Crystals of space group R-3m: density of states near the Fermi level and formation energy

This table brings together 6 crystals of space group R-3m and reports their density of states near the Fermi level and formation energy, which we compute with PW91 in SIESTA.

| crystal | DOS within 0.2 eV of the Fermi level (states/eV per atom) | formation energy (eV/atom) |
|---|---|---|
| Ni4CuAuSn2 | 0.56 | −0.0634 |
| TiAlC2 | 0.45 | −0.1930 |
| Li5Cd2 | 0.44 | −0.2086 |
| Ni3Cu3Sn2 | 0.44 | 0.0038 |
| ScGaAs2 | 0.43 | −0.5582 |
| Li5Sn2 | 0.18 | −0.4153 |

The density of states near the Fermi level and the formation energy mostly rise together in this table. One exception involves TiAlC2 and Ni3Cu3Sn2. Although TiAlC2 has the higher density of states near the Fermi level, with 0.45 states/eV per atom against 0.44 states/eV per atom, its formation energy of −0.1930 eV/atom is lower than that of Ni3Cu3Sn2, 0.0038 eV/atom.